Table of band gaps for crystals of space group P2_1/c

The table below lists the band gaps of 8 crystals of space group P2_1/c, as I calculated them with GLLB-SC in GPAW 26.7.0. For the structures I relied on a prior relaxation with r2SCAN+D3(BJ). No calculation was needed for the mean atomic mass, since the formula fixes it.

| crystal | band gap (eV) | mean atomic mass (u) |
|---|---|---|
| InTeI | 1.9 | 123.1 |
| AuTeI | 1.5 | 150.5 |
| Te3Cl2 | 2.2 | 90.7 |
| Se3Cl2 | 2.6 | 61.6 |
| H4C5 | 4.5 | 7.1 |
| SnBr4 | 4.5 | 87.7 |
| SbTeI | 1.7 | 125.4 |
| C5F4 | 4.4 | 15.1 |

For the crystals that contain tellurium, 4 in all, the band gap averages 1.8 eV, while the others average 4.0 eV. Where the band gap is larger, the mean atomic mass tends to be lower. I note SnBr4 and C5F4 as one departure from the rule. The band gap of SnBr4 (4.5 eV) is larger than that of C5F4 (4.4 eV), and still its mean atomic mass, 87.7 u, is higher than 15.1 u.